Table of minimum direct gaps for crystals that contain hafnium

We calculate the minimum direct gaps of 9 crystals that contain hafnium. We use HSE06 and run the calculations in VASP. The table below shows the results. Before these calculations we relax all structures with PBE+D3(BJ). We list the mean atomic mass for comparison. It comes from the formula, not from the calculations.

```
crystal            minimum direct gap (eV)  mean atomic mass (u)
LiHf2CuSe5 (Cmcm)                     1.09                    91
ZrHfSe2S2 (Cm)                        1.15                    82
HfSn4S10 (C2/m)                       1.90                    65
HfS3 (P2_1/m)                         1.98                    69
HfSe2 (CdI2 type)                     2.15                   112
HfS2 (CdI2 type)                      2.69                    81
HfSnCl8 (P2)                          3.74                    58
HfSb2H2O6 (P-3m1)                     4.79                    47
HfCl4 (C2/c)                          5.17                    64
```

Crystals with a larger minimum direct gap mostly have a lower mean atomic mass. ZrHfSe2S2 has a minimum direct gap of 1.15 eV and a mean atomic mass of 82 u. HfSe2 has a larger minimum direct gap, 2.15 eV. Its mean atomic mass, 112 u, is nonetheless higher. This pair goes against the trend. HfCl4 has the largest minimum direct gap in the table, at 5.17 eV. LiHf2CuSe5 has the smallest, at 1.09 eV. The mean minimum direct gap is 1.46 eV for the 3 crystals that contain selenium and 3.38 eV for all others.